### Lattice parameter b, band gap and formation energy of crystals of space group P1 that contain selenium

For 9 crystals of space group P1 that contain selenium, lattice parameter b, band gap and formation energy were computed using PBE+D3(BJ) in GPAW, and the results are collected below. Mean atomic masses come from the formulas, not from the calculations.

```
crystal	b (Å)	band gap (eV)	mean atomic mass (u)	formation energy (eV/atom)
Se2S7	6.247	1.43	42.5	-0.05
Si2Se3S	5.755	1.68	54.2	-0.46
Se5S4	6.358	0.96	58.1	-0.01
ZrSn3Se3S5	7.431	0.40	70.4	-0.69
Se8S	6.489	0.57	73.8	0.00
SnSeS	6.491	0.73	76.6	-0.46
Ga3InSe4	6.153	0.66	80.0	-0.49
GaIn3Se4	6.098	0.78	91.3	-0.48
Te7Se5	8.324	0.00	107.3	0.00
```

The lattice parameter b mostly runs against the band gap here, with some exceptions. Not every pair fits. Se2S7 has 1.43 eV for the band gap and GaIn3Se4 has 0.78 eV, but the lattice parameter b of Se2S7 (6.247 Å) is larger than that of GaIn3Se4 (6.098 Å). Compare Se5S4 with Ga3InSe4 as well. The band gap of Se5S4 is larger (0.96 eV vs 0.66 eV), while the lattice parameter b of Se5S4 is larger (6.358 Å vs 6.153 Å). The lattice parameter b ranges from 5.755 Å for Si2Se3S to 8.324 Å for Te7Se5.